Crystals that contain silicon: mean nearest-neighbour distance and density

We report calculated mean nearest-neighbour distance and density for 16 crystals that contain silicon. Calculations used MACE-MPA-0 in MACE 0.3.16. The mean atomic mass is not a calculated quantity. It follows directly from the chemical formula.

```
crystal       structure  mean nearest-neighbour distance (Å)  mean atomic mass (u)  density (g/cm³)
Zr2Si2GeSnN8         Pm                               1.8587                    39            4.587
CoIr5Si2Ge           Pm                               2.3656                   128           15.439
Nb4NiSi          P4/mcc                               2.5993                    76            7.779
Ni2SiGe         Heusler                               2.5122                    55            7.419
CaSi2            I4/mmm                               2.4515                    32            2.224
HfSi2SnO8           P-1                               1.8313                    40            6.591
ZrTiNi4Si4         Cmmm                               2.3837                    49            6.014
Y3ScSi6N8O6          Cm                               1.7894                    29            4.029
CoNi3Si8           C2/m                               2.3254                    38            4.792
CsAlSiO4         Pna2_1                               1.8710                    36            3.492
ZrHfSi2              Pm                               2.5778                    81            7.818
ZrCuSiP          P4/nmm                               2.5243                    53            5.814
SiGeO4             Cmmm                               1.8246                    27            5.139
NiPdSiGe           Pmm2                               2.4558                    66            7.970
Zr2SiGeSe8         Pmmm                               2.5595                    76            5.018
Zr2SiGeO8          Pmmm                               1.9342                    34            5.070
```

- The largest mean nearest-neighbour distance is found for Nb4NiSi, the smallest mean nearest-neighbour distance for Y3ScSi6N8O6.
- A higher mean atomic mass is mostly accompanied by a larger mean nearest-neighbour distance.
- CoIr5Si2Ge deviates from this trend: its mean atomic mass (128 u) exceeds that of ZrCuSiP (53 u), yet its mean nearest-neighbour distance (2.3656 Å) is smaller than that of ZrCuSiP (2.5243 Å).